This table lists the net spin moments per atom outside the frozen 4f shells of 9 crystals that contain dysprosium, calculated with r2SCAN in VASP. For the structures, we relied on a prior relaxation with PBE+U. The mean atomic mass is taken from the formula rather than from the calculations.

```
crystal,structure,mean atomic mass (u),"net moment per atom, without frozen 4f (μB)"
DyMnO3,P6_3cm,53.09,0.80
DyZn3Cr4O12,Im-3,37.93,0.45
DyCrTeO6,P-31c,48.68,0.33
DyFe3B4O12,R32,28.26,0.25
Sr2Dy2V4O11,Cmmm,46.32,0.04
DyCo3B4O12,R32,28.73,0.00
DyCrO3,Pnma,52.50,0.00
DyFeO3,Pnma,53.27,0.00
DyTmV2O6,Pmc2_1,52.93,0.00
```

Knowing the net spin moment per atom outside the frozen 4f shells of a crystal here doesn't tell you much about its mean atomic mass. Not all of these crystals are necessarily possible to make. Calculations of this kind can't tell, and some of them exist only on paper.